Worked example: the entropy at 298 K and Poisson's ratio of crystals of two elements

The following table gives calculated values for the entropy at 298 K and Poisson's ratio of 9 crystals of two elements. The calculations were carried out in VASP 6.6.1 with LDA.

| crystal | entropy at 298 K (J/(K·mol of atoms)) | Poisson's ratio |
|---|---|---|
| AlH3 (R-3c) | 7.7 | 0.075 |
| BP (wurtzite) | 9.9 | 0.136 |
| MgB2 (P6/mmm) | 11.1 | 0.181 |
| AlB2 (P6/mmm) | 11.6 | 0.205 |
| BaH2 (fluorite) | 19.3 | 0.273 |
| ZnO (zinc blende) | 21.9 | 0.380 |
| InP (zinc blende) | 31.9 | 0.295 |
| SrS (rock salt) | 33.1 | 0.239 |
| CdSe (zinc blende) | 42.2 | 0.371 |

The table suggests a connection between Poisson's ratio and entropy at 298 K. Crystals with a higher Poisson's ratio usually show a higher entropy at 298 K as well. Not every crystal fits this picture. For ZnO the Poisson's ratio is 0.380, which is higher than the 0.239 of SrS, but for SrS the entropy at 298 K is 33.1 J/(K·mol of atoms), and that of ZnO, 21.9 J/(K·mol of atoms), is lower. The Poisson's ratio ranges from 0.075 for AlH3 to 0.380 for ZnO.